For this table I ran GPAW 26.7.0 with PBE on 11 crystals of space group P4/mmm and took their density of states near the Fermi level and Fermi velocity from the output. Unlike the other columns, the mean atomic mass needs no calculation. The formula determines it.

| crystal | mean atomic mass (u) | DOS within 0.2 eV of the Fermi level (states/eV per atom) | mean Fermi velocity (×10⁵ m/s) |
|---|---|---|---|
| Ti2AlRu | 56 | 1.026 | 2.153 |
| CoAu | 128 | 1.217 | 3.045 |
| TaCo2Ru | 100 | 1.059 | 3.135 |
| TiGa | 59 | 0.734 | 4.135 |
| ZrMoN2 | 54 | 0.664 | 4.801 |
| Ta2SiC | 100 | 0.465 | 6.670 |
| CdSnS2 | 74 | 0.172 | 7.196 |
| GaInS2 | 62 | 0.388 | 7.705 |
| Ga2Pt | 112 | 0.394 | 7.734 |
| Cd2SbI | 118 | 0.326 | 8.639 |
| InCuAu2 | 143 | 0.299 | 11.510 |

I see a general trend: a higher Fermi velocity usually comes with a lower density of states near the Fermi level. An exception I noticed is Ga2Pt: its Fermi velocity of 7.734 ×10⁵ m/s is above the 7.196 ×10⁵ m/s of CdSnS2, but its density of states near the Fermi level, 0.394 states/eV per atom, is higher than the 0.172 states/eV per atom I get for CdSnS2.